Band gap and maximum atomic spin moment for a set of crystals that contain potassium

Each row holds one of 16 crystals that contain potassium, together with its band gap and maximum atomic spin moment. The values come from r2SCAN calculations run in the unnamed code. The geometries come from an earlier relaxation with PBEsol.

| crystal | structure | band gap (eV) | max. spin moment of an atom (μB) |
|---|---|---|---|
| KCrF3 | I4/mcm | 0.000 | 3.245 |
| KCrBiO3 | Imm2 | 0.000 | 2.441 |
| KFe2As2 | I4/mmm | 0.000 | 1.394 |
| KCrSbO3 | Imm2 | 0.000 | 2.409 |
| K2MnCoF6 | P4/mmm | 0.000 | 4.106 |
| K4MoPbCl12 | R-3m | 0.000 | 1.299 |
| KEuHfNbO6 | P4/nmm | 0.000 | 6.736 |
| K2CuF4 | I4/mmm | 0.196 | 0.736 |
| K2RhF6 | P-3m1 | 0.307 | 0.587 |
| KYCoO3 | Imm2 | 0.477 | 0.886 |
| K3CeF6 | Fm-3m | 0.528 | 0.921 |
| KV2O5 | Pmmn | 0.562 | 0.394 |
| KZr2FeO6 | Amm2 | 1.368 | 3.667 |
| KNiF3 | I4/mcm | 2.550 | 1.744 |
| K2MnF4 | I4/mmm | 3.003 | 4.175 |
| KNaNiF4 | I4mm | 3.424 | 1.669 |

Between band gap and maximum atomic spin moment there is no evident trend across the listed crystals.